### Computed effective hole mass and band gap for crystals of space group I-42d

Below: effective hole mass and band gap for 12 crystals of space group I-42d, as calculated with r2SCAN in GPAW 26.7.0. Structures used here came from an earlier relaxation with PBEsol. The column for mean atomic mass came from the chemical formula alone, not from any calculation.

| crystal | mean atomic mass (u) | hole mass (mₑ) | band gap (eV) |
|---|---|---|---|
| GaInN2 | 53.14 | 0.2 | 0.9 |
| KGaSe2 | 66.69 | 0.6 | 2.3 |
| ScInN2 | 46.95 | 1.7 | 2.3 |
| NaGaTe2 | 86.98 | 0.4 | 2.0 |
| LiAlTe2 | 72.28 | 0.5 | 2.7 |
| GaCuTe2 | 97.12 | 0.2 | 0.8 |
| GaAgTe2 | 108.20 | 0.2 | 0.8 |
| GaAgSe2 | 83.88 | 0.2 | 0.8 |
| LiGaS2 | 35.20 | 0.6 | 3.7 |
| NaGaSe2 | 62.66 | 0.5 | 2.4 |
| AgPN2 | 41.71 | 1.3 | 2.4 |
| SiGe2Sn | 73.01 | 0.1 | 0.7 |

The band gap ranged from 0.7 eV for SiGe2Sn up to 3.7 eV for LiGaS2. The table showed a tendency for the effective hole mass to be larger in crystals whose band gap was larger. One case ran the other way: LiAlTe2, with the larger band gap (2.7 eV against 2.3 eV for ScInN2), had an effective hole mass of 0.5 mₑ, smaller than the 1.7 mₑ of ScInN2. For NaGaSe2 and KGaSe2 the tendency did not hold either. The band gap was 2.4 eV for NaGaSe2 and 2.3 eV for KGaSe2, so the band gap of NaGaSe2 was larger. The effective hole mass was 0.5 mₑ for NaGaSe2 and 0.6 mₑ for KGaSe2, so the effective hole mass of NaGaSe2 was smaller.